The following table holds the bulk modulus and density of 7 crystals with the fcc structure. The values come from calculations in SIESTA 5.4.2 with vdW-DF-C09.

| crystal | bulk modulus (GPa) | density (g/cm³) |
|---|---|---|
| Ir | 365.11 | 22.50 |
| Pt | 279.49 | 21.45 |
| Rh | 292.51 | 12.56 |
| Pd | 205.39 | 12.17 |
| Ag | 113.22 | 10.66 |
| Co | 254.62 | 9.37 |
| Al | 79.00 | 2.70 |

Ir shows the highest bulk modulus in the table, 365.11 GPa. The lowest bulk modulus, 79.00 GPa, belongs to Al. The bulk modulus and the density tend to rise together: where the bulk modulus is higher, the density is mostly higher as well. The tendency does not hold for Rh compared with Pt. Although the bulk modulus of Rh is higher, at 292.51 GPa against 279.49 GPa, its density of 12.56 g/cm³ is lower than the 21.45 g/cm³ of Pt.